This data set holds 9 crystals that contain barium with their volume per atom and formation energy, all calculated with r2SCAN using VASP.

```
crystal	volume per atom (Å³)	formation energy (eV/atom)
BaAg2GeS4 (I-42m)	23.65	-0.94
BaSc2TiO6 (R32)	13.22	-3.35
Ba2SrPbO (P4/mmm)	31.89	-1.57
BaPdO3 (P6_3/mmc)	14.82	-1.69
Ba3AgN (P6_3/mmc)	34.62	-0.43
Ba2SnO4 (I4/mmm)	16.47	-2.65
BaSrHfPbO6 (F-43m)	14.77	-2.82
BaNaNbBiO6 (F-43m)	14.66	-2.33
Ba2SrZr2SnO9 (Cmmm)	14.42	-3.27
```

Where the volume per atom was larger, the formation energy was mostly higher too. An example that did not follow was Ba2SrPbO against BaAg2GeS4. The volume per atom was 31.89 Å³ for Ba2SrPbO and 23.65 Å³ for BaAg2GeS4, yet the formation energy of Ba2SrPbO (-1.57 eV/atom) was lower than that of BaAg2GeS4 (-0.94 eV/atom). The volume per atom ranged from 13.22 Å³ for BaSc2TiO6 to 34.62 Å³ for Ba3AgN.